### Calculated density of states near the Fermi level, mean nearest-neighbour distance, density and Fermi velocity of crystals that contain nitrogen

The following table gives calculated values for the density of states near the Fermi level, mean nearest-neighbour distance, density and Fermi velocity of 9 crystals that contain nitrogen. All values come from r2SCAN calculations performed in GPAW.

```
crystal  structure  DOS within 0.2 eV of the Fermi level (states/eV per atom)  mean nearest-neighbour distance (Å)  density (g/cm³)  mean Fermi velocity (×10⁵ m/s)
Ti2CN         Pmm2                                                       0.64                                 2.17              4.9                           2.535
Nb2CN         Imm2                                                       0.50                                 2.22              7.9                           3.516
TiVN2         R-3m                                                       0.54                                 2.09              5.8                           4.716
TiVN2       P4/mmm                                                       0.65                                 2.09              5.8                           4.979
TiMoN2      P4/mmm                                                       0.59                                 2.14              7.3                           5.394
HfTiN2        R-3m                                                       0.39                                 2.19              9.9                           6.453
ZrTiN2        R-3m                                                       0.39                                 2.19              6.4                           6.719
Al2PN        P-3m1                                                       0.28                                 2.20              3.5                          10.391
HfN      rock salt                                                       0.30                                 2.26             13.8                          11.103
```

As a rule, those crystals whose density of states near the Fermi level is higher have a mean nearest-neighbour distance that is smaller. Not every pair follows the trend. Ti2CN, whose density of states near the Fermi level is higher than that of TiVN2 (R-3m) (0.64 states/eV per atom versus 0.54 states/eV per atom), has a mean nearest-neighbour distance of 2.17 Å, which is larger than the 2.09 Å found for TiVN2 (R-3m).